The following table reports calculated lattice parameter a and density for 6 crystals of space group R-3m that contain titanium, obtained with MEAM in LAMMPS 22 Jul 2025. The mean atomic mass is included for reference and is fixed by the formula, independent of the calculations.

| crystal | a (Å) | density (g/cm³) | mean atomic mass (u) |
|---|---|---|---|
| TiAlN2 | 2.991 | 4.57 | 26 |
| Ti | 2.937 | 4.51 | 48 |
| TiV | 2.876 | 5.01 | 49 |
| TiPd | 2.857 | 8.19 | 77 |
| TiPt | 2.854 | 12.68 | 121 |
| TiNi | 2.778 | 6.26 | 53 |

The lattice parameter a and the mean atomic mass are inversely correlated: where the lattice parameter a is larger, the mean atomic mass is usually lower. For TiPd and TiNi the trend is reversed: TiPd has the larger lattice parameter a of the two (2.857 Å against 2.778 Å), while its mean atomic mass is higher (77 u against 53 u). The steps down the group in the series TiNi 2.778 Å, TiPd 2.857 Å, TiPt 2.854 Å do not produce a uniform change in the lattice parameter a. The lattice parameter a ranges from 2.778 Å for TiNi to 2.991 Å for TiAlN2.